**Table of density and lattice parameter a for crystals with the rock-salt structure**

All 21 crystals with the rock-salt structure in the table were calculated in VASP with PBE+D3(BJ), and the density and lattice parameter a given are the resulting values.

\begin{tabular}{lrr}
\hline
crystal & density (g/cm³) & a (Å) \\
\hline
KH & 1.527 & 5.588 \\
LiCl & 2.203 & 5.037 \\
CsCl & 3.296 & 6.975 \\
NaI & 3.890 & 6.349 \\
AlAs & 4.722 & 5.233 \\
GaS & 4.802 & 5.202 \\
ZnS & 5.069 & 5.035 \\
AgCl & 5.704 & 5.506 \\
LaAs & 6.192 & 6.121 \\
GaAs & 6.390 & 5.317 \\
GaTe & 6.652 & 5.819 \\
InTe & 6.802 & 6.186 \\
SbTe & 6.828 & 6.237 \\
GeC & 6.851 & 4.346 \\
InAs & 6.908 & 5.672 \\
ZnTe & 7.015 & 5.675 \\
CuSe & 7.287 & 5.065 \\
BiI & 7.631 & 6.637 \\
InN & 8.402 & 4.670 \\
BiSe & 8.522 & 6.077 \\
LuTe & 9.479 & 5.963 \\
\hline
\end{tabular}

In this set, KH has the lowest density, at 1.527 g/cm³, and LuTe the highest density, at 9.479 g/cm³. Set against each other, the density and the lattice parameter a of these crystals show no clear connection. Averaged over the 3 entries that contain chlorine, the density comes to 3.734 g/cm³, against 6.387 g/cm³ for the remaining crystals. The density of GeC and of InAs is nearly identical, at 6.851 g/cm³ and 6.908 g/cm³, yet the lattice parameter a is 4.346 Å for GeC and 5.672 Å for InAs.